# A table of density of states near the Fermi level, surface energy and work function for films with (101) faces

For this exercise we took 11 films with (101) faces and calculated their density of states near the Fermi level, surface energy and work function with PBE, using Quantum ESPRESSO. The results are in the table.

```json
[
  {"crystal": "NiRu(101)", "crystal structure": "P4/mmm", "film": "10.6 Å", "DOS within 0.2 eV of the Fermi level (states/eV per atom)": 1.525, "surface energy (J/m²)": 2.02, "work function (eV)": 5.1},
  {"crystal": "TlCu2Te2(101)", "crystal structure": "I4/mmm", "film": "3.9 Å", "DOS within 0.2 eV of the Fermi level (states/eV per atom)": 0.286, "surface energy (J/m²)": 0.19, "work function (eV)": 4.9},
  {"crystal": "ZnIn2(101)", "crystal structure": "I4/mcm", "film": "4.3 Å", "DOS within 0.2 eV of the Fermi level (states/eV per atom)": 0.608, "surface energy (J/m²)": 0.49, "work function (eV)": 4.0},
  {"crystal": "MoGe2(101)", "crystal structure": "I4/mmm", "film": "6.2 Å", "DOS within 0.2 eV of the Fermi level (states/eV per atom)": 0.776, "surface energy (J/m²)": 1.60, "work function (eV)": 4.7},
  {"crystal": "PdPb2(101)", "crystal structure": "I4/mcm", "film": "6.8 Å", "DOS within 0.2 eV of the Fermi level (states/eV per atom)": 0.780, "surface energy (J/m²)": 0.53, "work function (eV)": 3.9},
  {"crystal": "MoN(101)", "crystal structure": "I4/mmm", "film": "5.5 Å", "DOS within 0.2 eV of the Fermi level (states/eV per atom)": 0.802, "surface energy (J/m²)": 1.92, "work function (eV)": 4.5},
  {"crystal": "Ta2Si(101)", "crystal structure": "I4/mcm", "film": "3.9 Å", "DOS within 0.2 eV of the Fermi level (states/eV per atom)": 0.872, "surface energy (J/m²)": 2.44, "work function (eV)": 4.1},
  {"crystal": "Zr2Ni(101)", "crystal structure": "I4/mcm", "film": "8.2 Å", "DOS within 0.2 eV of the Fermi level (states/eV per atom)": 1.278, "surface energy (J/m²)": 1.75, "work function (eV)": 3.5},
  {"crystal": "WGe2(101)", "crystal structure": "I4/mmm", "film": "9.3 Å", "DOS within 0.2 eV of the Fermi level (states/eV per atom)": 0.419, "surface energy (J/m²)": 1.41, "work function (eV)": 4.7},
  {"crystal": "TiH2(101)", "crystal structure": "I4/mmm", "film": "10.2 Å", "DOS within 0.2 eV of the Fermi level (states/eV per atom)": 0.569, "surface energy (J/m²)": 1.30, "work function (eV)": 4.1},
  {"crystal": "HfWO4(101)", "crystal structure": "P4/mmm", "film": "11.6 Å", "DOS within 0.2 eV of the Fermi level (states/eV per atom)": 0.628, "surface energy (J/m²)": 0.84, "work function (eV)": 3.8}
]
```

The highest density of states near the Fermi level in the table belonged to NiRu(101), with 1.525 states/eV per atom, and the lowest to TlCu2Te2(101), with 0.286 states/eV per atom. Next we compared the density of states near the Fermi level with the surface energy. Crystals with a higher density of states near the Fermi level mostly had a higher surface energy as well, though not in every case.

Not all crystals followed this. Compared with WGe2(101), PdPb2(101) had a higher density of states near the Fermi level, 0.780 states/eV per atom against 0.419 states/eV per atom, and still a lower surface energy, 0.53 J/m² against 1.41 J/m². With a density of states near the Fermi level of 0.776 states/eV per atom, MoGe2(101) was almost level with PdPb2(101) at 0.780 states/eV per atom. The surface energy, however, was 1.60 J/m² for MoGe2(101) and 0.53 J/m² for PdPb2(101).